# Results for crystals that contain aluminium: minimum direct gaps

The table lists the minimum direct gaps of 10 crystals that contain aluminium, calculated with LDA in CP2K. The crystal structures had been relaxed beforehand with r2SCAN. No calculation is involved in the mean atomic mass. It is fixed by the formula.

```
crystal       structure  mean atomic mass (u)  minimum direct gap (eV)
Al2GaB3N6          P31m                  20.0                     4.17
MgAl2Ga2CdO8       Imm2                  32.7                     2.77
Al6MoO12            R-3                  23.7                     2.49
AlGa7N8              Cm                  39.2                     2.17
InAlN2           Pna2_1                  42.5                     1.66
InAlN2            I-42d                  42.5                     1.45
AlGa2In2P5        I-4m2                  55.1                     1.11
Al2Ga3As5          Imm2                  63.8                     0.84
Al7Sb3As4           R3m                  61.0                     0.47
Al3In3Sb5As        Pmm2                  92.4                     0.23
```

The largest minimum direct gap belongs to Al2GaB3N6 and the smallest minimum direct gap to Al3In3Sb5As. Where the minimum direct gap is larger, the mean atomic mass is usually lower. The trend does not hold for MgAl2Ga2CdO8 compared with Al6MoO12. With a minimum direct gap of 2.77 eV against 2.49 eV, MgAl2Ga2CdO8 still has the higher mean atomic mass, 32.7 u against 23.7 u. Of the entries, 3 contain arsenic. Their mean minimum direct gap is 0.51 eV, compared with 2.26 eV for the remainder.